# Data for films with (10-10) faces: calculated work function and density of states near the Fermi level

The following data cover 12 films with (10-10) faces. For each, the table gives the work function and density of states near the Fermi level, calculated with r2SCAN in VASP. All structures were first relaxed with PBE. Only then were the listed properties calculated, with a different method.

```
crystal          crystal structure    film  work function (eV)  DOS within 0.2 eV of the Fermi level (states/eV per atom)
ZrHf2CN2(10-10)              P-3m1  11.3 Å                 3.8                                                       0.24
Ta2NbN3(10-10)               P-62c   9.1 Å                 4.6                                                       0.37
VMoN2(10-10)                 P-3m1   4.9 Å                 4.6                                                       0.50
Al5Mo(10-10)                P6_322   4.3 Å                 4.5                                                       0.61
VN(10-10)                NiAs type   7.1 Å                 4.3                                                       0.65
K(10-10)                  P6_3/mmc  16.3 Å                 2.4                                                       0.76
Ti2CN(10-10)                 P-3m1   5.2 Å                 2.9                                                       0.76
CuPt(10-10)                   R-3m   6.3 Å                 5.2                                                       0.76
Co(10-10)                 P6_3/mmc   8.6 Å                 4.8                                                       0.79
Ni2Pd(10-10)             CdI2 type   4.6 Å                 4.7                                                       0.96
Hf(10-10)                      hcp  11.1 Å                 3.9                                                       1.28
LaY(10-10)               NiAs type   6.4 Å                 3.1                                                       1.55
```

The density of states near the Fermi level ranges from 0.24 states/eV per atom for ZrHf2CN2(10-10) to 1.55 states/eV per atom for LaY(10-10). Knowing the density of states near the Fermi level of a crystal here tells one little about its work function. Averaged over the 5 crystals that contain nitrogen, the density of states near the Fermi level is 0.50 states/eV per atom, compared with 0.96 states/eV per atom for the rest.